## Films that contain phosphorus: ionisation energy and band gap

Below are 17 films that contain phosphorus with their ionisation energy and band gap. Each value was computed in Quantum ESPRESSO at the PBEsol level.

```
crystal,crystal structure,film,ionisation energy (eV),band gap (eV)
In2SbP(11-20),R3m,4.4 Å,5.09,1.46
AlInP2(11-20),R3m,8.0 Å,5.55,1.37
In5SbAs2P2(100),I-4m2,8.6 Å,4.75,0.67
AlGaSbP(11-20),R3m,6.1 Å,5.05,0.00
AlGa4AsP4(11-20),R3m,7.8 Å,5.35,1.10
Na3PTeS3(001),–,"14 Å, Te at the surface",5.64,1.63
Al2Ga2InP5(100),I-4m2,7.8 Å,5.36,1.05
AlGa4As4P(100),I-4m2,8.0 Å,5.10,0.96
Ga3In3As5P(100),–,"12 Å, P at the surface",5.09,0.91
Al2Ga2P2NCl3(100),–,"10 Å, N at the surface",6.50,2.11
In3As2P(11-20),P3m1,4.3 Å,5.19,1.59
Al2Ga3AsP4(010),Cm,7.8 Å,5.44,1.14
Cd2PCl(11-20),R3m,4.3 Å,5.74,2.01
Al2B2PN3(010),Cm,4.0 Å,5.05,0.57
GaP(110),–,"8 Å, P at the surface",5.37,1.12
Ga2SbP(11-20),P3m1,8.1 Å,4.97,1.03
AlGaAsP(11-20),–,"8 Å, As at the surface",5.25,0.98
```

In most cases, where the band gap is larger, the ionisation energy is higher. In2SbP(11-20) goes against this. Its band gap is larger than that of Al2Ga2InP5(100) (1.46 eV against 1.05 eV). Yet its ionisation energy is lower (5.09 eV against 5.36 eV). Group 1: the 4 crystals that contain antimony, mean band gap 0.79 eV. Group 2: all others, mean band gap 1.27 eV.